Density and volume per atom of crystals of four elements

This table gives density and volume per atom for 17 crystals of four elements. They were computed in the unnamed plane-wave code at the rVV10 level. The column of mean atomic mass is derived from the formula alone and involves no calculation.

```
crystal,structure,mean atomic mass (u),density (g/cm³),volume per atom (Å³)
NbPt3Se4S4,P2/m,93.5,7.3,21.175
Bi2TeSeS,R3m,131.3,7.1,30.808
VRe3Se2S6,P3m1,80.0,7.0,18.905
GaAuSb2Te5,P3m1,127.6,7.0,30.283
WMoSeS3,Pm,75.8,6.5,19.227
VMoTe3S,P3m1,93.6,6.4,24.252
Ti3WTe3Se5,P3m1,92.1,6.3,24.329
SiPb2N2Cl2,C2/m,77.3,5.8,22.308
CrMo3Se4S4,P3m1,65.3,5.6,19.468
NbReMo2S8,P-6m2,60.6,5.3,18.905
Zr3Te2Se2S2,C2,83.4,5.0,27.607
Ti2TeSe2S,P3m1,68.9,4.8,23.596
TiSi3SnC3,P3m1,35.9,4.4,13.662
ZrSi4Ge2C3,P3m1,38.5,4.2,15.156
AlBSeC,P3m1,32.2,4.2,12.778
AgCNO,P2_1/m,37.5,4.1,15.047
ScPbPBr2,P-6m2,88.6,4.1,35.986
```

The mean atomic mass and the volume per atom tend to rise together: a higher mean atomic mass usually goes with a larger volume per atom. Compare NbPt3Se4S4 and Zr3Te2Se2S2: the mean atomic mass is 93.5 u for NbPt3Se4S4 and 83.4 u for Zr3Te2Se2S2, while the volume per atom is 21.175 Å³ and 27.607 Å³. So the crystal with the higher mean atomic mass here has the smaller volume per atom. At 35.986 Å³, the volume per atom of ScPbPBr2 is the largest in the table. The smallest is that of AlBSeC, at 12.778 Å³. Splitting the table gives a mean volume per atom of 14.161 Å³ for the 4 crystals that contain carbon and 24.373 Å³ for all others.